Calculated band gaps of crystals that contain oxygen

For 13 crystals that contain oxygen, the band gaps were calculated with HSE06 using the unnamed plane-wave code, and the results are gathered in the following table. Before these calculations were carried out, the crystal structures had been relaxed with a different method, PBE. Whereas the other quantities were calculated, the mean atomic mass is obtained directly from the formula of each crystal. It should be kept in mind that such calculations do not establish whether every one of these crystals can be synthesised, and some are known only as hypothetical structures.

```
crystal      structure  mean atomic mass (u)  band gap (eV)
Sr2LaNbO6       P4/mmm                 50.30            0.0
Ba2TiRuO6       P4/mmm                 51.96            0.0
BaSrRuO4          I4mm                 55.72            0.0
ZrRuPb2O6       P4/mmm                 70.27            0.0
TiTaO4            Cmmm                 48.80            0.0
ZnCdPbO4          Pmma                 64.14            1.1
LiGe2BiO6       P4/mmm                 45.72            2.2
Ba2NaReO6        Fm-3m                 57.99            3.1
CdSiO3          Pmn2_1                 37.70            3.4
TiSO5             Pnma                 22.85            3.6
Hf3TiO8          P-4m2                 59.28            3.8
Lu4NbAlO10          Cc                 61.23            5.1
Gd4Lu3ScO12        P-1                 69.54            6.0
```

For the 3 crystals that contain ruthenium, the band gap averages 0.0 eV, whereas for the remaining crystals it averages 2.8 eV. No clear relation between the band gap and the mean atomic mass emerges from these results.